Crystals with the Heusler structure: calculated mean nearest-neighbour distance, linear thermal expansion coefficient at 300 K and shear modulus

The mean nearest-neighbour distance, linear thermal expansion coefficient at 300 K and shear modulus of 12 crystals with the Heusler structure were determined by PET-OMAD-S calculations in UPET 0.3.1 and are presented below.

```
crystal	mean nearest-neighbour distance (Å)	linear thermal expansion at 300 K (×10⁻⁶/K)	shear modulus (GPa)
Li2MgPb	2.9166	45.0	14.36
HfInAu2	2.8967	13.6	26.43
LuZrRu2	2.8168	8.4	67.66
MgAlAg2	2.7862	22.0	25.59
LiIn2Rh	2.7815	15.1	37.94
LiHfPd2	2.7256	11.3	17.75
LiAg2Ge	2.7256	25.7	23.37
ZrAlNi2	2.6217	13.5	36.93
LiAl2Pd	2.6186	14.8	45.42
LiGa2Rh	2.5912	16.1	36.10
LiAl2Rh	2.5881	12.4	55.68
AlGaCo2	2.4508	10.8	88.87
```

The data indicate an inverse tendency: where the shear modulus is higher, the linear thermal expansion coefficient at 300 K is mostly smaller. A counterexample is given by LiIn2Rh and LiHfPd2. With a shear modulus of 37.94 GPa, LiIn2Rh exceeds LiHfPd2 (17.75 GPa) in this respect, but its linear thermal expansion coefficient at 300 K, 15.1 ×10⁻⁶/K, is larger than the 11.3 ×10⁻⁶/K found for LiHfPd2.